This table covers 18 sulfur vacancies. It gives their gap between filled and empty levels and outward shift of the neighbours, calculated with r2SCAN. The program was the unnamed code.

```
crystal      crystal structure                                                     defect  gap between filled and empty levels (eV)  mean outward shift of neighbours (Å)
ZrSeS                        –                         S vacancy, sheet, cell of 35 atoms                                      0.00                                   0.4
Zn7Te4S3                  Imm2                  S vacancy (site 1 of 2), cell of 27 atoms                                      1.08                                  -0.1
NbCu3Se3S                  R3m                                S vacancy, cell of 31 atoms                                      1.38                                  -0.1
Sn4Pb2Se3S3                 Pm                  S vacancy (site 1 of 3), cell of 23 atoms                                      0.53                                  -0.2
CuIrGeS4                  Imma  S vacancy (next to 1 Cu, 1 Ge and 2 Ir), cell of 27 atoms                                      0.70                                   0.1
Zn3Cd2Te2S3                R3m                  S vacancy (site 2 of 3), cell of 29 atoms                                      0.85                                  -0.3
MgZn4SeS4                  R3m                  S vacancy (site 1 of 4), cell of 29 atoms                                      1.96                                  -0.3
Ga2SeS2                 I4_1md                                S vacancy, cell of 39 atoms                                      2.29                                   0.1
Zn2Cd2HgS5                 R3m        S vacancy (next to 3 Cd and 1 Zn), cell of 29 atoms                                      1.18                                  -0.3
PtSn3SeS7                  R3m                  S vacancy (site 3 of 3), cell of 23 atoms                                      0.54                                   0.1
Li3PS4                   I-42m                                S vacancy, cell of 31 atoms                                      2.59                                  -0.3
Ge4Te3S                     Cm                                S vacancy, cell of 31 atoms                                      0.00                                  -0.7
La4MgS6O                P6_3mc                  S vacancy (3-fold site), cell of 23 atoms                                      0.57                                   0.0
Rb2MnS2                   Ibam                                S vacancy, cell of 29 atoms                                      0.90                                  -0.1
Pb7TeSeS5                  R3m                  S vacancy (site 3 of 5), cell of 41 atoms                                      0.57                                  -0.1
W4SeS7                       –           S vacancy (site 3 of 3), sheet, cell of 35 atoms                                      1.37                                   0.0
NaLuSeS                 I4_1md                                S vacancy, cell of 31 atoms                                      0.22                                   0.0
CdHgS2                     R3m        S vacancy (next to 1 Cd and 3 Hg), cell of 27 atoms                                      1.34                                  -0.3
```

The outward shift of the neighbours does not predict the gap between filled and empty levels here. No clear tendency is visible.